The table below lists 8 single layers that contain tellurium with their net spin moment per atom and work function, all calculated with PBEsol in VASP 6.6.1.

| crystal | net moment per atom (μB) | work function (eV) |
|---|---|---|
| MnPTe3 | 0.34 | 4.36 |
| CrWSn2Te6 | 0.25 | 4.54 |
| CrWGe2Te6 | 0.26 | 4.56 |
| CrWPb2Te6 | 0.24 | 4.82 |
| VCr2Te4Se2 | 0.51 | 4.92 |
| VAlTe4 | 0.00 | 4.96 |
| VSbTe4 | 0.17 | 4.98 |
| CrTe2 | 0.79 | 5.07 |

The net spin moment per atom ranges from 0.00 μB for VAlTe4 up to 0.79 μB for CrTe2. Sorting by work function does not put the net spin moment per atom in any recognizable order.